Table of effective hole mass and effective electron mass for crystals that contain magnesium

The table below lists the effective hole mass and effective electron mass of 10 crystals that contain magnesium, calculated with revPBE in GPAW. All structures were relaxed with PBEsol before these calculations were carried out. The mean atomic mass in the table is not a result of the calculations but follows directly from the formula.

| crystal | mean atomic mass (u) | hole mass (mₑ) | electron mass (mₑ) |
|---|---|---|---|
| MgZn2S3 (I-4m2) | 41.9 | 0.49 | 0.213 |
| Mg3Te2Se (P-3m1) | 67.8 | 0.34 | 0.240 |
| Mg2Cd4Te5Se (Pmm2) | 101.3 | 0.27 | 0.119 |
| MgZnSeS (P3m1) | 50.2 | 0.50 | 0.185 |
| MgZn2CdO4 (P3m1) | 41.4 | 0.73 | 0.188 |
| Mg2HgTe3 (I-4m2) | 105.3 | 0.29 | 0.116 |
| MgZn2Se3 (P3m1) | 65.3 | 0.37 | 0.136 |
| MgZn2HgS4 (P3m1) | 60.5 | 0.48 | 0.174 |
| Mg3Cd3Te5Se (Cm) | 93.9 | 0.28 | 0.131 |
| MgZn2CdS4 (P3m1) | 49.5 | 0.55 | 0.191 |

Of all entries, Mg3Te2Se has the largest effective electron mass, at 0.240 mₑ, while Mg2HgTe3 has the smallest effective electron mass, at 0.116 mₑ. Where a crystal has a higher mean atomic mass than another, its effective electron mass is in most cases smaller. A counterexample is given by Mg3Te2Se and MgZnSeS. Although Mg3Te2Se has the higher mean atomic mass (67.8 u against 50.2 u), a larger effective electron mass is obtained for it (0.240 mₑ against 0.185 mₑ).